### Point defects in crystals that contain indium: distance to the site's neighbours and change in volume per atom

The table below lists the distance to the site's neighbours and change in volume per atom of 11 point defects in crystals that contain indium, all calculated with CHGNet 0.3.0 in the chgnet package.

| crystal | crystal structure | defect | mean distance to neighbours (Å) | change in volume (%) |
|---|---|---|---|---|
| AlGa2In3P6 | Cm | N-doped, cell of 36 atoms | 2.1613 | -2.4 |
| GaIn3O6 | R3 | Al-doped, cell of 40 atoms | 1.9737 | -1.0 |
| ScInN2 | R-3m | 7.69% Ti, +1.6% biaxial strain in the (0001) plane | 2.1879 | -0.8 |
| GaInAs2 | P3m1 | S-doped, cell of 36 atoms | 2.5983 | -0.4 |
| AlIn6As7 | Cm | Cd-doped, cell of 28 atoms | 2.6782 | 0.0 |
| AlGa2InSb3P | Pm | Ge-doped, cell of 32 atoms | 2.5579 | 0.2 |
| In2O3 | R-3c | 6.25% Au | 2.3150 | 0.4 |
| Al3Ga2InN6 | P3m1 | Ge-doped, cell of 36 atoms | 1.9299 | 0.7 |
| ScAl2InO6 | R3 | Zn-doped, cell of 40 atoms | 2.1331 | 3.0 |
| Al2GaInO6 | R3 | Pb-doped, cell of 40 atoms | 2.3258 | 4.0 |
| GaInN2 | Pmn2_1 | 25% S | 2.5178 | 17.8 |

The change in volume per atom and the distance to the site's neighbours show no obvious connection across these crystals. The largest distance to the site's neighbours in the table belongs to Cd-doped AlIn6As7, at 2.6782 Å, and the smallest to Ge-doped Al3Ga2InN6, at 1.9299 Å.